**Point defects in crystals that contain copper: change in volume per atom, distance to the site's neighbours and substitution energy**

Listed here are 6 point defects in crystals that contain copper with their change in volume per atom, distance to the site's neighbours and substitution energy. I obtained every value from PET-OMat-S calculations run in UPET 0.3.1.

```
crystal   crystal structure                      defect  change in volume (%)  mean distance to neighbours (Å)  substitution energy (eV)
Cu2Sb                P4/nmm  Sn-doped, cell of 24 atoms                  -0.2                           2.7783                    -0.034
CuScO2             P6_3/mmc  Hf-doped, cell of 32 atoms                   0.5                           2.0993                     0.445
Al6Cu2Ru              P-3m1  Mn-doped, cell of 36 atoms                   0.5                           2.5262                     0.847
LaCu2Si2             I4/mmm  Ga-doped, cell of 25 atoms                   0.8                           2.4999                     0.351
Al3CoCu                P3m1  Pt-doped, cell of 30 atoms                   1.0                           2.6318                    -1.565
AlCuS2                I-42d  Ge-doped, cell of 32 atoms                   1.4                           2.4440                     2.728
```

- As a rule, a larger distance to the site's neighbours goes with a lower substitution energy here, with some exceptions.
- Sn-doped Cu2Sb goes against this. Its distance to the site's neighbours is larger than that of Pt-doped Al3CoCu (2.7783 Å against 2.6318 Å), yet its substitution energy is higher (-0.034 eV against -1.565 eV).
- Of all entries, Ge-doped AlCuS2 shows the highest substitution energy (2.728 eV) and Pt-doped Al3CoCu the lowest (-1.565 eV).

Each defect is neutral, and its energy assumes that atoms are exchanged with the pure elements.